## Comparing minimum direct gap, volume per atom and minimum optical phonon frequency in crystals of space group P6_3/mmc that contain oxygen

We calculated the minimum direct gap, volume per atom and minimum optical phonon frequency of 15 crystals of space group P6_3/mmc that contain oxygen with PBEsol, using VASP 6.6.1. The results are shown in the table below.

```
crystal,minimum direct gap (eV),volume per atom (Å³),min. optical phonon at Γ (cm⁻¹)
TiO2,3.3,24.2,20.1
LaAgO2,3.0,18.9,27.6
LiGaO2,2.9,10.8,-213.6
YAgO2,2.9,16.1,30.2
YCuO2,2.7,15.1,36.1
YAuO2,2.6,16.2,23.8
SrO,2.6,20.0,125.0
Ca3BPO3,2.5,16.1,80.6
CuScO2,2.3,12.6,52.0
NaYO2,1.9,16.7,-91.7
AgBiO2,1.6,18.1,10.8
RbScO2,1.1,16.3,-107.6
KTaO2,1.0,12.4,54.9
Zn4Ga2O7,0.9,11.2,37.9
AlInCd2O5,0.2,13.6,-55.2
```

Sorting the crystals by volume per atom does not bring any order into the minimum optical phonon frequency. In this table, the two properties are not clearly related. Imaginary phonon frequencies are shown in the table as negative numbers. If one appears, we can conclude that the structure is not stable in the form given here.